Bulk modulus and Young's modulus of crystals that contain gallium, computed values

The table below lists the bulk modulus and Young's modulus of 12 crystals that contain gallium, all calculated with MACE-MPA-0 in MACE 0.3.16.

| crystal | bulk modulus (GPa) | Young's modulus (GPa) |
|---|---|---|
| AlGa4In3Sb8 (Cm) | 45 | 58 |
| Ga5Sb4As (I-4) | 49 | 67 |
| Ga3In2Sb2As3 (Cm) | 50 | 62 |
| Li3Ga2Ag3 (P-6m2) | 52 | 53 |
| LuGaGe (Imma) | 64 | 40 |
| GaIn4P5 (R3m) | 68 | 78 |
| AlGa7Sb2N6 (Pm) | 69 | 92 |
| MgGaCu2 (I-4m2) | 83 | 67 |
| ScGaIn6O12 (R3) | 156 | 168 |
| Al2Ga3InN6 (P-4m2) | 161 | 225 |
| Sc3GaIn2N6 (C2/m) | 180 | 275 |
| La4Al3GaO12 (R-3) | 185 | 249 |

In general, a higher bulk modulus goes along with a higher Young's modulus in this set. The tendency does not hold for every pair. LuGaGe has the higher bulk modulus (64 GPa against 49 GPa for Ga5Sb4As), yet its Young's modulus of 40 GPa is lower than that of Ga5Sb4As, at 67 GPa.